Table of band gaps for crystals of space group R3m

Listed here are 7 crystals of space group R3m with their band gaps, as calculated with r2SCAN+SOC in the unnamed code. The structures used here had been relaxed beforehand with PBEsol, not with the method of the calculations themselves. I did not calculate the mean atomic mass: it follows from the formula alone.

\begin{tabular}{lrr}
\hline
crystal & band gap (eV) & mean atomic mass (u) \\
\hline
ZnHgSeS & 0.62 & 94.25 \\
In2BiSb & 0.00 & 140.09 \\
Ga2BiSb & 0.00 & 117.55 \\
Mg2Zn2CdS5 & 2.34 & 45.21 \\
Al2BiSb & 0.42 & 96.18 \\
InBiSbAs & 0.00 & 130.12 \\
Ga3In2N5 & 0.53 & 50.88 \\
\hline
\end{tabular}

I compared the 4 crystals that contain antimony with the remainder. Their mean band gap is 0.10 eV, that of the others 1.16 eV. Where one crystal has a larger band gap than another, its mean atomic mass is usually lower. ZnHgSeS has a larger band gap than Ga3In2N5 (0.62 eV against 0.53 eV), yet its mean atomic mass is higher: 94.25 u against 50.88 u.

Whether all of these crystals can actually be made is not something such calculations reveal, and some exist only on paper.